**Computed minimum direct gap and mean nearest-neighbour distance of selected crystals of three elements**

The following entries cover 7 crystals of three elements. Their minimum direct gap and mean nearest-neighbour distance are calculated values, obtained with PBE+D3(BJ)-ATM in the unnamed code. Unlike the other columns, the mean atomic mass comes from the formula rather than from the calculations.

```
crystal,mean atomic mass (u),minimum direct gap (eV),mean nearest-neighbour distance (Å)
NaLiO2 (P3m1),15.5,1.930,1.8970
AlPO4 (I-4),20.3,5.848,1.5765
NaLiS2 (P3m1),23.5,1.157,2.4386
SiGeO4 (P2_1/c),27.5,2.066,1.8209
NaLiSe2 (P3m1),47.0,0.337,2.6467
BaSnO3 (cubic perovskite),60.8,1.169,2.2482
W2Te3Se (P3m1),138.2,0.939,2.6663
```

In this table the largest mean nearest-neighbour distance belongs to W2Te3Se (2.6663 Å) and the smallest to AlPO4 (1.5765 Å). A larger minimum direct gap generally goes with a smaller mean nearest-neighbour distance in this table, with some exceptions. The tendency does not hold for W2Te3Se and NaLiSe2. With a minimum direct gap of 0.939 eV, W2Te3Se exceeds NaLiSe2 (0.337 eV), while its mean nearest-neighbour distance of 2.6663 Å is larger than the 2.6467 Å of NaLiSe2.